We ran HSE03 calculations in VASP on 7 crystals of space group P4/mmm, and what you see in the table are the resulting net spin moments per atom. Before these calculations, the crystal structures had already been relaxed with PBE. The mean atomic mass isn't something we calculated. It follows directly from the formula.

\begin{tabular}{lrr}
\hline
crystal & mean atomic mass (u) & net moment per atom (μB) \\
\hline
LiScFe2O4 & 28 & 0.928 \\
Ca2NbFeO6 & 32 & 0.500 \\
Ca2TaFeO6 & 41 & 0.500 \\
CsNdTi2O6 & 47 & 0.300 \\
Ba2TaFeO6 & 61 & 0.500 \\
Ba2TaCoO6 & 61 & 0.275 \\
Ba2TaRuO6 & 65 & 0.111 \\
\hline
\end{tabular}

Among these crystals, LiScFe2O4 has the largest net spin moment per atom, 0.928 μB, while Ba2TaRuO6 has the smallest, 0.111 μB. Now compare mean atomic mass with net spin moment per atom: crystals with a higher mean atomic mass mostly have a smaller net spin moment per atom. Against the trend, Ba2TaFeO6 has a higher mean atomic mass than CsNdTi2O6, 61 u against 47 u, and a net spin moment per atom that is larger, 0.500 μB against 0.300 μB. Averaged over the 4 crystals that contain iron, the net spin moment per atom is 0.607 μB, while the others come to 0.229 μB.